The table lists the elastic constant C11, minimum optical phonon frequency and Young's modulus of 15 crystals of three elements, calculated with PET-OMat-S in UPET.

```
crystal,structure,C11 (GPa),min. optical phonon at Γ (cm⁻¹),Young's modulus (GPa)
Sr2PH,P3m1,51.38,95.09,29.4
MgCd2Te3,P3m1,55.76,26.36,33.2
Ca2ZnP2,I4/mmm,78.23,65.70,42.0
EuPbTe2,R-3m,60.08,45.86,49.3
Pt4Bi7Sb,R3,102.28,32.72,61.7
ZnFeTe2,P-3m1,110.45,93.82,79.3
FeNiTe2,P-3m1,181.79,89.19,117.7
Li8TaO6,R-3,175.67,182.60,135.3
Fe5Co4Ni,P4/mmm,191.27,86.31,146.8
LaFe3Si2,P6/mmm,174.24,88.52,148.6
NiCuIr,P3m1,392.83,98.67,249.9
NbWMo2,Heusler,419.51,179.59,269.9
ZrRu2N3,P-3m1,533.81,-128.97,362.9
Ta2MoC3,P-3m1,524.29,84.10,430.4
VMoN2,P312,548.30,162.95,550.1
```

The Young's modulus ranges from 29.4 GPa for Sr2PH to 550.1 GPa for VMoN2. A higher elastic constant C11 is, for the most part, accompanied by a higher Young's modulus. FeNiTe2 and LaFe3Si2 run against this tendency. The elastic constant C11 of FeNiTe2 is higher (181.79 GPa against 174.24 GPa), yet its Young's modulus is lower (117.7 GPa against 148.6 GPa). The phonon frequencies are tabulated with imaginary values shown as negative numbers. Any negative entry therefore signals that the structure, as given, is not stable.